Below are the maximum atomic spin moment, maximum shift of a host atom and density of states near the Fermi level of 7 point defects in crystals that contain oxygen. The values are results of PBEsol calculations carried out with the unnamed code.

| crystal | crystal structure | defect | max. spin moment of an atom (μB) | max. shift of a host atom (Å) | DOS within 0.4 eV of the Fermi level (states/eV per atom) |
|---|---|---|---|---|---|
| Sr2AlMoO6 | Fm-3m | Sr vacancy, cell of 39 atoms | 0.21 | 0.06 | 0.321 |
| LaCe2O3 | P-3m1 | Ce vacancy, cell of 23 atoms | 0.30 | 0.13 | 1.353 |
| NbVO4 | I4_1md | Nb-on-V antisite, cell of 36 atoms | 1.37 | 0.16 | 0.437 |
| MnInO3 | P6_3/mmc | In-on-Mn antisite, cell of 30 atoms | 3.03 | 0.17 | 0.134 |
| Al2NiO4 | spinel | Al vacancy, cell of 27 atoms | 1.71 | 0.23 | 0.305 |
| Mg3MnZn2O6 | P3m1 | O vacancy (site 4 of 6), cell of 35 atoms | 3.82 | 0.36 | 0.043 |
| Ba2RuPbO6 | I4/m | O vacancy (6-fold site), cell of 29 atoms | 1.52 | 0.56 | 0.274 |

With 0.56 Å, the O vacancy in Ba2RuPbO6 has the largest maximum shift of a host atom in the table, while the Sr vacancy in Sr2AlMoO6 has the smallest, 0.06 Å. There is a tendency for the maximum atomic spin moment to be larger in crystals whose maximum shift of a host atom is larger. The O vacancy in Ba2RuPbO6 has a larger maximum shift of a host atom than the In-on-Mn antisite in MnInO3 (0.56 Å against 0.17 Å), but its maximum atomic spin moment is smaller (1.52 μB against 3.03 μB).